7 crystals of space group P4_2/mcm that contain oxygen. Columns: lattice parameter a and density. Values calculated with r2SCAN, run in VASP. Mean atomic mass is not a calculated result. It follows from the formula.

| crystal | mean atomic mass (u) | a (Å) | density (g/cm³) |
|---|---|---|---|
| Bi2O3 | 93 | 5.463 | 9.18 |
| Sb2O3 | 58 | 5.225 | 6.61 |
| LaAl2BiO6 | 50 | 5.322 | 7.66 |
| Y2O3 | 45 | 5.346 | 4.70 |
| As2O3 | 40 | 4.943 | 5.26 |
| Sc2O3 | 28 | 5.017 | 3.47 |
| P2O3 | 22 | 4.712 | 3.37 |

The largest lattice parameter a belongs to Bi2O3 (5.463 Å) and the smallest to P2O3 (4.712 Å). In most rows a larger lattice parameter a goes with a higher mean atomic mass.

Exception: Y2O3 has the larger lattice parameter a (5.346 Å vs 5.225 Å for Sb2O3), but its mean atomic mass is lower (45 u vs 58 u). Replacing one element down its group raises the lattice parameter a each time: P2O3 4.712 Å, As2O3 4.943 Å, Sb2O3 5.225 Å, Bi2O3 5.463 Å.